Calculated density and formation energy of crystals that contain antimony

The table below lists the density and formation energy of 12 crystals that contain antimony, all calculated with SevenNet-0 in SevenNet.

| crystal | density (g/cm³) | formation energy (eV/atom) |
|---|---|---|
| LiIn3Ni6Sb3 (P-6m2) | 8.218 | −0.2310 |
| InSb (zinc blende) | 5.380 | −0.1157 |
| SnSb (zinc blende) | 5.111 | 0.0131 |
| ThSbSe (P4/nmm) | 8.889 | −1.2831 |
| ZnSb (Pbca) | 6.153 | −0.0224 |
| ZnCd2Sb2P4 (P-42m) | 4.706 | 0.1628 |
| Mg2Sb2O7 (C2/m) | 4.275 | −1.8521 |
| GaSb (rock salt) | 6.536 | 0.0153 |
| Si3Sb4 (P6_3) | 4.151 | 0.3456 |
| AlGaInSb3 (Cm) | 4.956 | −0.1461 |
| AlGa2SbP2 (P3m1) | 4.175 | −0.3377 |
| Ga2In2SbAs3 (Pm) | 5.290 | −0.2302 |

The density ranges from 4.151 g/cm³ for Si3Sb4 up to 8.889 g/cm³ for ThSbSe. The formation energy and the density show no obvious trend against each other in this set. LiIn3Ni6Sb3 and Ga2In2SbAs3 have nearly the same formation energy (−0.2310 eV/atom and −0.2302 eV/atom), but clearly different densities (8.218 g/cm³ and 5.290 g/cm³).